Calculated electron affinity, ionisation energy and minimum direct gap of films with (110) faces

Each of the 6 films with (110) faces in the table has its electron affinity, ionisation energy and minimum direct gap from a calculation with TPSS, run in VASP 6.6.1. The structures used here come from an earlier relaxation with PBEsol.

```
crystal       crystal structure                     film  electron affinity (eV)  ionisation energy (eV)  minimum direct gap (eV)
RbH(110)              rock salt                    4.2 Å                   0.714                    3.38                     3.03
Pb2SeS(110)              P4/mmm                    9.0 Å                   3.566                    4.27                     0.71
MgO(110)                      –  12 Å, Mg at the surface                   2.244                    4.59                     2.34
In2Se3(110)                Imm2                   11.6 Å                   4.560                    5.93                     1.41
In3As2P(110)             C222_1                    5.7 Å                   3.415                    4.71                     1.33
CsCl(110)             CsCl type                    8.6 Å                   0.832                    5.45                     4.61
```

Crystals with a larger electron affinity mostly have a smaller minimum direct gap. In2Se3(110) and Pb2SeS(110) go against the tendency. With 4.560 eV against 3.566 eV, the electron affinity of In2Se3(110) is larger, while its minimum direct gap, 1.41 eV, is larger than that of Pb2SeS(110), 0.71 eV. Of all entries, In2Se3(110) shows the largest electron affinity and RbH(110) the smallest electron affinity.